### Band gap and ionisation energy of films with (10-10) faces that contain selenium

The table below lists the band gap and ionisation energy of 14 films with (10-10) faces that contain selenium, all calculated with HSE06 in VASP 6.6.1. All structures used here had first been relaxed with PBEsol.

```
crystal           crystal structure                     film  band gap (eV)  ionisation energy (eV)
ZnHgSe2(10-10)               P6_3mc                    3.6 Å            1.9                    5.85
Sn3Te2Se(10-10)               P-3m1                    7.6 Å            0.8                    5.11
CdSe(10-10)                wurtzite                   14.9 Å            2.0                    6.22
Sn2PbSe2S(10-10)              P-3m1                   14.5 Å            0.6                    4.61
MgZnSe2(10-10)               P6_3mc                    3.5 Å            3.6                    6.58
Cd4TeSe3(10-10)                   –  15 Å, Te at the surface            1.4                    5.56
ZnSe(10-10)                       –  10 Å, Se at the surface            2.8                    6.25
Zn3Te2Se(10-10)                   –  11 Å, Se at the surface            2.5                    5.93
Zn3Se2S(10-10)                    –   10 Å, S at the surface            3.1                    6.48
Zn3Se2O(10-10)                    –   10 Å, O at the surface            2.2                    6.02
Cd3TeSe2(10-10)                   –  11 Å, Te at the surface            1.6                    5.53
Zn2TeSe(10-10)                    –   7 Å, Se at the surface            2.9                    6.26
Sn3Se2S(10-10)                P-3m1                    7.2 Å            1.1                    5.25
HgSe(10-10)                  P3_121                   13.5 Å            1.6                    6.15
```

Across the table, the ionisation energy was generally higher for crystals whose band gap was larger. Comparing Zn3Te2Se(10-10) with CdSe(10-10) went against the tendency: the band gap of Zn3Te2Se(10-10) was larger (2.5 eV against 2.0 eV), yet its ionisation energy was lower (5.93 eV against 6.22 eV). The largest band gap in the table was found for MgZnSe2(10-10) (3.6 eV), the smallest band gap for Sn2PbSe2S(10-10) (0.6 eV). Averaged over the 3 crystals that contain tin, the band gap was 0.8 eV. For the other crystals, the mean was 2.3 eV.